Computed data for films that contain germanium: ionisation energy, electron affinity and band gap

For 8 films that contain germanium, the table gives the ionisation energy, electron affinity and band gap as calculated with vdW-DF2 in SIESTA 5.4.2. Structural relaxation was carried out beforehand with PBE.

```
crystal         crystal structure              film  ionisation energy (eV)  electron affinity (eV)  band gap (eV)
SiGeO4(110)                C222_1            15.2 Å                   8.480                   4.659          3.821
TiGeO4(010)                  Cmmm            13.0 Å                   8.025                   6.749          1.276
GeSnO4(010)                  Cmmm            10.0 Å                   7.384                   6.731          0.653
ZnGeN2(11-20)                 R3m             6.4 Å                   5.933                   5.234          0.698
ZnGeSeC(11-20)                R3m             7.1 Å                   5.078                   4.533          0.545
SiGe2(100)                  I-4m2   6.0 Å, H-capped                   5.013                   3.536          1.477
SiGe(001)                    Pmma  16.8 Å, H-capped                   5.010                   4.074          0.937
GeSnS2(010)                    Cm             7.9 Å                   4.899                   3.855          1.043
```

No clear relation between electron affinity and band gap appears in these data.